Longitudinal speed of sound, shear modulus and mean nearest-neighbour distance for crystals that contain tantalum

Listed below are 12 crystals that contain tantalum. For each, the longitudinal speed of sound, shear modulus and mean nearest-neighbour distance were calculated with PET-OMAD-S, using UPET 0.3.1.

| crystal | structure | longitudinal speed of sound (km/s) | shear modulus (GPa) | mean nearest-neighbour distance (Å) |
|---|---|---|---|---|
| TaZnSb2 | R3m | 2.6 | 2 | 2.63 |
| TaGeSnC | P3m1 | 4.0 | 27 | 2.22 |
| TiTaW2 | Pmmm | 4.2 | 48 | 2.75 |
| Ti2TaMoSi4 | Pmm2 | 6.0 | 60 | 2.61 |
| TiTaSiC3 | C222 | 6.6 | 67 | 1.96 |
| TaWN | P3m1 | 5.0 | 91 | 2.13 |
| TaSiGe | P4/nmm | 5.3 | 91 | 2.60 |
| Ta6Si2B | P-62m | 5.0 | 108 | 2.54 |
| Ta3Nb4N7 | C2/m | 6.3 | 114 | 2.16 |
| TaNbC2 | P4/nmm | 6.6 | 147 | 2.20 |
| TiTaC2 | P4/mmm | 7.0 | 171 | 2.18 |
| TaWCN | Cm | 6.5 | 231 | 2.17 |

Among these crystals, the shear modulus is highest for TaWCN (231 GPa). It is lowest for TaZnSb2 (2 GPa). A higher shear modulus tends to go with a higher longitudinal speed of sound. The rule does not hold for every pair. Ta6Si2B and TiTaSiC3 form an exception. The shear modulus of Ta6Si2B is 108 GPa, against 67 GPa for TiTaSiC3. The longitudinal speed of sound of Ta6Si2B is 5.0 km/s, which is lower than the 6.6 km/s of TiTaSiC3. The comparison of TaWN with Ti2TaMoSi4 gives another counterexample. For shear modulus, the values are 91 GPa for TaWN and 60 GPa for Ti2TaMoSi4, so the shear modulus of TaWN is higher. For longitudinal speed of sound, the values are 5.0 km/s for TaWN and 6.0 km/s for Ti2TaMoSi4, so the longitudinal speed of sound of TaWN is lower. The 3 crystals that contain nitrogen have a mean shear modulus of 145 GPa. The other crystals have a mean of 80 GPa.

Some crystals in this list exist only on paper. The calculations do not show whether they can be made.